For 12 oxygen vacancies, we calculated defect formation energy and outward shift of the neighbours with SevenNet-0 as implemented in SevenNet, and the results are collected below.

```
crystal    crystal structure                                                                 defect  defect formation energy (eV)  mean outward shift of neighbours (Å)
CaIrO3                  Cmcm                              O vacancy (5-fold site), cell of 29 atoms                          2.92                                 0.097
GdH3O3                P6_3/m                                            O vacancy, cell of 27 atoms                          4.01                                -1.096
Hf2CO                   R-3m                                            O vacancy, cell of 27 atoms                          4.05                                -0.065
Zn3CdO4                 P3m1                              O vacancy (site 3 of 8), cell of 47 atoms                          4.50                                -0.119
GeO2                P4_2/mnm                                            O vacancy, cell of 23 atoms                          4.73                                 0.002
Ba2CuBrO2               R-3m                                            O vacancy, cell of 23 atoms                          4.93                                -0.124
Mg3CuO4                Pm-3m                             O vacancy (next to 6 Mg), cell of 31 atoms                          5.47                                 0.105
Zr3SiO8                 Cmmm                             O vacancy (next to 3 Zr), cell of 23 atoms                          5.56                                 0.017
MgAlGaO4                 R3m                    O vacancy (next to 1 Ga and 3 Mg), cell of 27 atoms                          5.80                                -0.149
MgZn2O3                 P3m1                              O vacancy (site 1 of 6), cell of 35 atoms                          6.10                                -0.087
ZrHf3O8                I-42m                    O vacancy (next to 1 Hf and 1 Zr), cell of 23 atoms                          6.50                                -0.101
NaAlO2                  R-3m  O vacancy, +1.2% biaxial strain in the (0001) plane, cell of 27 atoms                          7.80                                 0.001
```

In this table, the defect formation energy and the outward shift of the neighbours show no clear relation to each other. At one end of the defect formation energy range we find the O vacancy in NaAlO2 with 7.80 eV, and at the other end the O vacancy in CaIrO3 with 2.92 eV.